Calculated mean nearest-neighbour distance and surface energy are given for 20 films with (001) faces. The calculations were done with PET-MAD-S 1.6 in UPET 0.3.1.

```
crystal        crystal structure    film  mean nearest-neighbour distance (Å)  surface energy (J/m²)
NaVO3(001)                  C2/c   8.3 Å                                 1.81                    0.5
SnC(001)                    Pnnm   5.3 Å                                 1.81                    0.6
LiAgF4(001)               P2_1/c  12.1 Å                                 1.90                    0.2
HfNF(001)                    P-1  15.9 Å                                 2.08                    1.3
HfTi2N3(001)                Immm   4.6 Å                                 2.11                    3.2
Hf2TiN3(001)                Immm   9.4 Å                                 2.14                    3.0
FeAsS(001)                P2_1/c   5.2 Å                                 2.20                    1.1
Hf3C2N(001)               I4/mmm   6.9 Å                                 2.24                    2.0
GaW4S8(001)                F-43m   4.9 Å                                 2.33                    0.5
ReTeS(001)                 F-43m  15.1 Å                                 2.46                    0.6
HfSi(001)                   Pnma   7.8 Å                                 2.53                    2.4
TiTa2Si6(001)               C222  19.8 Å                                 2.54                    2.3
SnTeS(001)                 F-43m   5.6 Å                                 2.62                    0.2
Rh(001)                      fcc   5.7 Å                                 2.62                    2.6
Nb5Te4(001)                 I4/m   3.6 Å                                 2.76                    1.2
AlAg8(001)                I4/mmm   6.1 Å                                 2.82                    1.1
ThPd(001)                   Pnma   8.7 Å                                 2.85                    1.4
Au(001)                      fcc  22.4 Å                                 2.92                    1.1
PbSe(001)              rock salt  15.5 Å                                 2.95                    0.3
In(001)                      fcc  12.0 Å                                 3.32                    0.4
```

HfNF(001) and HfTi2N3(001) have nearly the same mean nearest-neighbour distance: 2.08 Å and 2.11 Å. Their surface energy differs clearly, 1.3 J/m² against 3.2 J/m². In this table, no clear relation is seen between mean nearest-neighbour distance and surface energy. A mean surface energy of 2.8 J/m² is obtained for the 3 crystals that contain titanium. The remaining crystals give 1.0 J/m².